Data set of crystals that contain selenium with band gaps

With PBE in Elk 10.4.9, the band gaps were calculated for 8 crystals that contain selenium. The table collects the results. For the crystal structures, a prior relaxation with r2SCAN was used. The mean atomic mass is not a result of the calculations. It follows directly from the chemical formula.

| crystal | structure | mean atomic mass (u) | band gap (eV) |
|---|---|---|---|
| Cu3Se2 | P-42_1m | 69.7 | 0.00 |
| TiSnSe4 | Imma | 80.4 | 0.00 |
| MoSnSe4 | Imma | 88.4 | 0.00 |
| BaCu2Se2 | I4/mmm | 84.5 | 0.45 |
| CdSe | wurtzite | 95.7 | 0.60 |
| CdPbSeS | Pmm2 | 107.7 | 0.94 |
| Ga2HgSe4 | I-4 | 93.7 | 1.00 |
| MgSe | rock salt | 51.6 | 1.79 |

In this table, band gap and mean atomic mass show no clear relation.